The following table holds the minimum direct gap, ionisation energy and electron affinity of 15 films that contain indium. The values come from calculations in VASP 6.6.1 with HSEsol. All calculations start from structures relaxed earlier with PBEsol.

<table>
<tr><th>crystal</th><th>crystal structure</th><th>film</th><th>minimum direct gap (eV)</th><th>ionisation energy (eV)</th><th>electron affinity (eV)</th></tr>
<tr><td>Ga2In2AsPN2(11-20)</td><td>–</td><td>7 Å, P at the surface</td><td>0.6</td><td>4.97</td><td>4.591</td></tr>
<tr><td>VInC2(11-20)</td><td>R3m</td><td>6.8 Å</td><td>1.1</td><td>4.43</td><td>3.536</td></tr>
<tr><td>InTe(010)</td><td>C2/m</td><td>8.8 Å</td><td>1.1</td><td>5.37</td><td>4.369</td></tr>
<tr><td>Al2InAsP2(11-20)</td><td>P3m1</td><td>6.0 Å</td><td>1.2</td><td>5.91</td><td>4.841</td></tr>
<tr><td>InN(10-10)</td><td>wurtzite</td><td>6.1 Å</td><td>1.4</td><td>5.82</td><td>4.466</td></tr>
<tr><td>In20Sb2As3P15(11-20)</td><td>–</td><td>10 Å, Sb at the surface</td><td>1.6</td><td>5.44</td><td>3.992</td></tr>
<tr><td>In4AsP3(11-20)</td><td>–</td><td>10 Å, As at the surface</td><td>1.7</td><td>5.53</td><td>4.020</td></tr>
<tr><td>In4SbPN2(100)</td><td>–</td><td>8 Å, Sb at the surface</td><td>1.7</td><td>5.63</td><td>3.951</td></tr>
<tr><td>In3Au2I5(001)</td><td>–</td><td>12 Å, Au at the surface</td><td>1.8</td><td>6.00</td><td>4.330</td></tr>
<tr><td>InP(110)</td><td>zinc blende</td><td>10.4 Å</td><td>1.8</td><td>5.65</td><td>4.053</td></tr>
<tr><td>InI(001)</td><td>–</td><td>12 Å, In at the surface</td><td>2.0</td><td>5.51</td><td>3.553</td></tr>
<tr><td>InCuSe2(110)</td><td>I-42d</td><td>4.1 Å</td><td>2.1</td><td>5.94</td><td>3.811</td></tr>
<tr><td>GaInP2(100)</td><td>Pmn2_1</td><td>6.0 Å</td><td>2.2</td><td>6.00</td><td>4.242</td></tr>
<tr><td>GaIn3N4(010)</td><td>Cm</td><td>3.4 Å</td><td>2.4</td><td>6.11</td><td>3.937</td></tr>
<tr><td>TaInO4(001)</td><td>P2/c</td><td>5.2 Å</td><td>4.4</td><td>8.12</td><td>3.735</td></tr>
</table>

The minimum direct gap and the ionisation energy tend to rise together: where the minimum direct gap is larger, the ionisation energy is mostly higher as well. The tendency does not hold for InI(001) compared with Al2InAsP2(11-20). Although the minimum direct gap of InI(001) is larger, at 2.0 eV against 1.2 eV, its ionisation energy of 5.51 eV is lower than the 5.91 eV of Al2InAsP2(11-20). TaInO4(001) shows the largest minimum direct gap in the table, 4.4 eV. The smallest minimum direct gap, 0.6 eV, belongs to Ga2In2AsPN2(11-20).